Calculated values of band gap, density and lattice parameter a across crystals with the spinel structure

The table lists the band gap, density and lattice parameter a of 14 crystals with the spinel structure. We calculate all values with PBE in Quantum ESPRESSO 7.5.

```
crystal	band gap (eV)	density (g/cm³)	a (Å)
Co2SiO4	0.0	5.13	8.16
MgNi2O4	0.0	4.79	8.29
Cr2NiO4	0.0	5.19	8.34
Cr2CuO4	0.0	5.25	8.37
LiTi2O4	0.0	3.68	8.44
MnCr2O4	1.2	4.89	8.46
CoRh2O4	0.4	6.97	8.56
AlPt2O4	0.0	9.62	8.73
Ga2CdO4	1.6	6.29	8.74
In2CuO4	0.0	6.45	9.03
MgIn2O4	1.8	5.70	9.05
LiTi2S4	0.0	2.92	10.16
Al2HgS4	1.2	4.52	10.40
ZnIn2S4	1.1	4.56	10.73
```

The highest density belongs to AlPt2O4 (9.62 g/cm³) and the lowest density to LiTi2S4 (2.92 g/cm³). The density and the lattice parameter a show no clear relation in this table. The 3 crystals that contain sulfur have a mean density of 4.00 g/cm³, and the remaining ones a mean density of 5.81 g/cm³.